## Computed values for crystals that contain vanadium: formation energies

With PBEsol in SIESTA, the formation energies were calculated for 15 crystals that contain vanadium, and the table collects the results. Do not count the mean atomic mass among the results. You can work it out from the formula.

```json
[
  {"crystal": "BaSrVSbO6 (F-43m)", "formation energy (eV/atom)": -2.43, "mean atomic mass (u)": 49.36},
  {"crystal": "Sr2VInO6 (Fm-3m)", "formation energy (eV/atom)": -2.63, "mean atomic mass (u)": 43.70},
  {"crystal": "V3In3N8 (Pm)", "formation energy (eV/atom)": -0.50, "mean atomic mass (u)": 43.52},
  {"crystal": "TiVC2 (Imma)", "formation energy (eV/atom)": -0.77, "mean atomic mass (u)": 30.71},
  {"crystal": "VCr2MoN4 (Pmm2)", "formation energy (eV/atom)": -1.06, "mean atomic mass (u)": 38.36},
  {"crystal": "Ca2HfVO6 (P4/mmm)", "formation energy (eV/atom)": -3.14, "mean atomic mass (u)": 40.56},
  {"crystal": "VSiC2 (P3m1)", "formation energy (eV/atom)": 0.03, "mean atomic mass (u)": 25.76},
  {"crystal": "HfTiVN3 (P-3m1)", "formation energy (eV/atom)": -1.88, "mean atomic mass (u)": 53.22},
  {"crystal": "VTl3SeS3 (R3m)", "formation energy (eV/atom)": -0.64, "mean atomic mass (u)": 104.90},
  {"crystal": "HfVO4 (I4_1md)", "formation energy (eV/atom)": -3.02, "mean atomic mass (u)": 48.90},
  {"crystal": "TiNb2VS8 (C2/m)", "formation energy (eV/atom)": -1.07, "mean atomic mass (u)": 45.09},
  {"crystal": "Sr2YVO6 (Fm-3m)", "formation energy (eV/atom)": -3.14, "mean atomic mass (u)": 41.11},
  {"crystal": "Ca2ZrVO6 (P4/mmm)", "formation energy (eV/atom)": -3.08, "mean atomic mass (u)": 31.83},
  {"crystal": "Zr4VN5 (R-3m)", "formation energy (eV/atom)": -2.00, "mean atomic mass (u)": 48.59},
  {"crystal": "NbV2Te6 (C2/m)", "formation energy (eV/atom)": -0.37, "mean atomic mass (u)": 106.71}
]
```

Look at the 6 crystals that contain oxygen. On average their formation energy is -2.91 eV/atom. For all the others it is -0.92 eV/atom. In this table, knowing the formation energy of a crystal tells you little about its mean atomic mass. The two are not clearly linked.